Lattice parameter a, elastic constant C44, Debye temperature and Fermi velocity for crystals of the Cu3Au type

The table below lists 13 crystals of the Cu3Au type with their lattice parameter a, elastic constant C44, Debye temperature and Fermi velocity. All values were calculated with WC in SIESTA 5.4.2.

| crystal | a (Å) | C44 (GPa) | elastic Debye temperature (K) | mean Fermi velocity (×10⁵ m/s) |
|---|---|---|---|---|
| Ag3Sn | 4.20 | 36.7 | 209 | 11.8 |
| AgAu3 | 4.08 | 65.3 | 201 | 10.5 |
| Ag3Au | 4.06 | 59.6 | 218 | 11.1 |
| InPt3 | 4.01 | 90.5 | 263 | 3.9 |
| ZnAg3 | 4.01 | 60.3 | 250 | 12.2 |
| CuAu3 | 3.99 | 70.7 | 220 | 9.4 |
| NiAu3 | 3.96 | 58.5 | 186 | 4.5 |
| Pt3Ru | 3.89 | 152.2 | 337 | 3.4 |
| NbZn3 | 3.87 | 112.6 | 438 | 5.6 |
| TiZn3 | 3.84 | 95.7 | 386 | 3.7 |
| VZn3 | 3.75 | 107.2 | 451 | 3.8 |
| MnZn3 | 3.74 | 112.5 | 424 | 5.1 |
| Fe3Au | 3.73 | 101.4 | 308 | 3.4 |

Crystals with a higher elastic constant C44 tend to have a higher Debye temperature as well, though not in every case. Compare Pt3Ru with VZn3: Pt3Ru has a higher elastic constant C44 (152.2 GPa versus 107.2 GPa), and still its Debye temperature of 337 K is lower than the 451 K of VZn3. A further counterexample: AgAu3 has a higher elastic constant C44 than Ag3Au (65.3 GPa and 59.6 GPa), yet the Debye temperature of AgAu3 is lower, at 201 K against 218 K for Ag3Au.